## Crystals that contain potassium: volume per atom, formation energy and band gap

The table lists the volume per atom, formation energy and band gap of 9 crystals that contain potassium. All values were calculated with r2SCAN in VASP.

| crystal | structure | volume per atom (Å³) | formation energy (eV/atom) | band gap (eV) |
|---|---|---|---|---|
| KNaAl2Te4 | I422 | 31.16 | -0.886 | 1.96 |
| KAlGeO4 | P31c | 15.35 | -2.506 | 4.50 |
| K2PdF6 | Fm-3m | 15.24 | -2.336 | 2.63 |
| CsRb2KZr2F12 | P3m1 | 17.47 | -3.689 | 7.51 |
| RbK2Bi | Heusler | 41.00 | -0.510 | 0.76 |
| K2SnPbF6 | P4/mmm | 21.08 | -2.559 | 2.30 |
| KAu5 | P6/mmm | 21.43 | -0.254 | 0.00 |
| K5LiSe3 | P-62m | 35.28 | -1.186 | 1.84 |
| KPt2S3 | R-3m | 23.20 | -0.818 | 1.40 |

No crystal in the table has a volume per atom above that of RbK2Bi, which is 41.00 Å³. No crystal has one below that of K2PdF6, which is 15.24 Å³. The volume per atom and the band gap tend to move in opposite directions. There may be exceptions. Not every pair follows the trend. For K5LiSe3, the volume per atom is 35.28 Å³ and the band gap is 1.84 eV. For KAu5, they are 21.43 Å³ and 0.00 eV. So K5LiSe3 has the larger volume per atom but the larger band gap. Split the table into two groups. The 3 crystals that contain fluorine have a mean volume per atom of 17.93 Å³. The rest have a mean of 27.90 Å³.